**Calculated formation energy and volume per atom of crystals that contain fluorine**

Calculations with PBE in VASP 6.6.1 yield the formation energy and volume per atom of 16 crystals that contain fluorine, which the table collects.

```
crystal      structure  formation energy (eV/atom)  volume per atom (Å³)
Li2AgF3          P-3m1                       −2.28                  10.4
LiMnF3             R-3                       −2.57                  11.6
Li4MnF7          F-43m                       −2.78                  12.3
SrMgF4          P4/mmm                       −3.55                  13.5
NaMn7O7F          P3m1                       −1.42                  14.1
NaZr2CoF11        C2/m                       −3.23                  14.7
Li2Au3F6          C2/m                       −1.32                  14.8
YAgF4             R-3m                       −3.05                  15.3
PtMoPb2F12        C2/m                       −2.10                  15.6
Ba3HfF10          Pmmm                       −3.77                  16.0
ZrMoO4F2          Pmmm                       −2.57                  16.1
KNaTiF6          F-43m                       −3.24                  16.5
TiTl2AgF6        Fm-3m                       −2.27                  18.5
BaTiF6             R-3                       −3.66                  21.4
Cd3Br2Cl2F2       Fmmm                       −1.30                  29.9
Cs2CdCl3F         I4mm                       −1.84                  33.1
```

Between volume per atom and formation energy, the values in the table reveal no clear connection. Similar volumes per atom, 16.0 Å³ and 16.1 Å³, go with clearly different formation energies in Ba3HfF10 and ZrMoO4F2: −3.77 eV/atom and −2.57 eV/atom.